The table lists the band gap and lattice parameter b of 15 crystals of space group Pm that contain mercury, all calculated with PBE in SIESTA. As a rule, PBE underestimates band gaps compared with measurement.

```
crystal       band gap (eV)  b (Å)
BaSr2Ca3Hg4            0.00  4.486
CdHg5Te6               0.00  4.735
CdHg5S6                0.00  4.258
Hg4SeS3                0.00  4.270
CdHg5Se6               0.00  4.463
Zn3HgTeSe2S            0.00  4.176
Mg2Hg2TeSe2S           0.19  4.398
MgHg3SeS3              0.22  4.274
MgCdHg2Te4             0.30  4.693
Mn3HgSeS3              0.34  4.123
HgPb3SeS3              0.52  4.738
Cd3HgSeS3              0.58  4.254
Zn3HgSeS3              0.81  3.948
Mg3CdHg2Te6            0.81  4.634
Mg3HgSeS3              1.49  4.191
```

Across the table, the band gap and the lattice parameter b vary without a clear pattern between them.